### Computed net spin moment per atom, degree of spin polarisation near the Fermi level and volume per atom in crystals of space group C2/m that contain iridium

This table holds the net spin moment per atom, degree of spin polarisation near the Fermi level and volume per atom of 6 crystals of space group C2/m that contain iridium. All values were computed in VASP at the PBEsol level.

```json
[
  {"crystal": "Co3NiIr2", "net moment per atom (μB)": 0.9, "degree of spin polarisation (%)": 14.3, "volume per atom (Å³)": 11.800},
  {"crystal": "Co2PtIr", "net moment per atom (μB)": 1.0, "degree of spin polarisation (%)": 26.0, "volume per atom (Å³)": 12.795},
  {"crystal": "Co5NiIr2", "net moment per atom (μB)": 1.1, "degree of spin polarisation (%)": 29.3, "volume per atom (Å³)": 11.474},
  {"crystal": "CoIr2Ru3", "net moment per atom (μB)": 0.1, "degree of spin polarisation (%)": 0.0, "volume per atom (Å³)": 13.087},
  {"crystal": "Co6Ir", "net moment per atom (μB)": 1.4, "degree of spin polarisation (%)": 41.1, "volume per atom (Å³)": 10.992},
  {"crystal": "Mn2CoIr", "net moment per atom (μB)": 0.2, "degree of spin polarisation (%)": 8.8, "volume per atom (Å³)": 11.288}
]
```

The net spin moment per atom ranges from 0.1 μB for CoIr2Ru3 up to 1.4 μB for Co6Ir. Ranking the crystals by degree of spin polarisation near the Fermi level reproduces their ranking by net spin moment per atom exactly.